This table lists the distance to the site's neighbours and change in volume per atom of 12 point defects in crystals that contain phosphorus. We calculate all values with SevenNet-0+D3(BJ) in SevenNet.

```
crystal      crystal structure                      defect  mean distance to neighbours (Å)  change in volume (%)
Pd3P2S8                  P-3m1                    16.7% In                           2.6489                 -0.62
In3As2P                   Pmm2   S-doped, cell of 24 atoms                           2.6184                  0.40
Ga4SbAs2P                 P3m1  Se-doped, cell of 32 atoms                           2.5441                  1.01
AlGa2AsP2                 P3m1  In-doped, cell of 24 atoms                           2.5298                  1.91
Ga2InAs2P                 P3m1                     12.5% S                           2.5188                 -1.43
Al6Sb2As3P                  Cm  Ge-doped, cell of 24 atoms                           2.4503                  0.46
Al2GaInP4                  R3m  Si-doped, cell of 32 atoms                           2.4169                  0.76
Y4ZnP4O                  P-43m   F-doped, cell of 40 atoms                           2.3136                  0.06
Ga6AsP5                     R3  Si-doped, cell of 24 atoms                           2.2848                 -1.27
BaGeP2O8                  C2/m  Cl-doped, cell of 36 atoms                           2.0751                  2.06
Al4GaP5                    R3m   C-doped, cell of 30 atoms                           2.0249                 -3.16
Ba3Sr3P4O16               C2/m   N-doped, cell of 26 atoms                           1.6256                  1.20
```

We see no clear link between the change in volume per atom and the distance to the site's neighbours across this table. Pd3P2S8 with 16.7% In has the largest distance to the site's neighbours in the table, at 2.6489 Å, and N-doped Ba3Sr3P4O16 has the smallest, at 1.6256 Å.